This brief covers 12 crystals that contain zirconium. Their volume per atom and formation energy, as listed in the table, were calculated with PBE in VASP. Unlike the other columns, the mean atomic mass is determined by the formula alone.

```
crystal               mean atomic mass (u)  volume per atom (Å³)  formation energy (eV/atom)
ZrHf6MoN4 (Imm2)                    109.51                  15.1                       -1.13
PbZrO3 (Amm2)                        69.28                  15.0                       -2.50
Zr2Ag (Cmmm)                         96.77                  21.0                        0.05
Zr2Ag (I4/mmm)                       96.77                  21.5                       -0.12
ZrNb2N3 (P-62m)                      53.18                  11.1                       -1.32
Zr4Ni2P5 (P-3m1)                     57.92                  16.7                       -1.19
Zr6Al16Ni6Ir (Fm-3m)                 52.53                  15.3                       -0.68
BaZrAl2Se6 (I-42m)                   75.63                  23.9                       -0.96
BaZrO3 (P6_3/mmc)                    55.31                  17.4                       -2.96
Zr4Co4BiSb3 (P-43m)                  97.91                  19.2                       -0.68
ZrHfTi2O8 (C2/m)                     41.12                  11.8                       -3.23
ZrO2 (Pca2_1)                        41.07                  11.6                       -3.44
```

- In terms of volume per atom, BaZrAl2Se6 (23.9 Å³) and ZrNb2N3 (11.1 Å³) mark the two ends of the range.
- A higher formation energy is, for the most part, accompanied by a larger volume per atom.
- The tendency does not hold for ZrHf6MoN4 and BaZrO3. Although ZrHf6MoN4 has a higher formation energy (-1.13 eV/atom, against -2.96 eV/atom for BaZrO3), its volume per atom of 15.1 Å³ is smaller than the 17.4 Å³ of BaZrO3.
- Of the crystals listed, 4 contain oxygen. Their mean volume per atom is 13.9 Å³, while that of the others is 18.0 Å³.